### A table of crystals of four elements and their effective electron mass and band gap

VASP was used to compute the effective electron mass and band gap of 11 crystals of four elements with r2SCAN. The table collects the results. The structures themselves were not relaxed here. That was done before, with rVV10. The mean atomic mass is not a calculated result. It follows directly from each formula.

| crystal | structure | mean atomic mass (u) | electron mass (mₑ) | band gap (eV) |
|---|---|---|---|---|
| GeSnTeSe | R3m | 99.48 | 0.225 | 0.618 |
| In3GeSbSe7 | P3m1 | 90.97 | 0.323 | 0.296 |
| MgGe2SnO4 | Amm2 | 44.03 | 0.519 | 1.565 |
| Sn4TeSeS2 | Pm | 93.19 | 0.381 | 0.731 |
| Sc3GeSbSe7 | P3m1 | 73.50 | 1.455 | 1.065 |
| AlGa2BN4 | Cm | 29.16 | 0.310 | 2.276 |
| ScGe2SbTe5 | P3m1 | 105.55 | 0.368 | 0.416 |
| Pb4TeSeS2 | Pm | 137.44 | 0.293 | 0.628 |
| MgGeSn2O4 | Pm | 49.79 | 0.400 | 1.348 |
| Ge2SnPbSe4 | Pm | 98.38 | 0.372 | 0.965 |
| AlGa4InN6 | Cmm2 | 42.06 | 0.150 | 1.109 |

The band gap ranges from 0.296 eV for In3GeSbSe7 up to 2.276 eV for AlGa2BN4. As a rule, the band gap goes down as the mean atomic mass goes up. It is a tendency, not a law. Pb4TeSeS2 and In3GeSbSe7 go against the trend. The mean atomic mass is 137.44 u for Pb4TeSeS2 and 90.97 u for In3GeSbSe7. But the band gap is 0.628 eV for Pb4TeSeS2 and 0.296 eV for In3GeSbSe7, so it is larger for Pb4TeSeS2. Group the crystals by whether they contain tellurium. The 4 that do have a mean band gap of 0.598 eV. The others have 1.232 eV.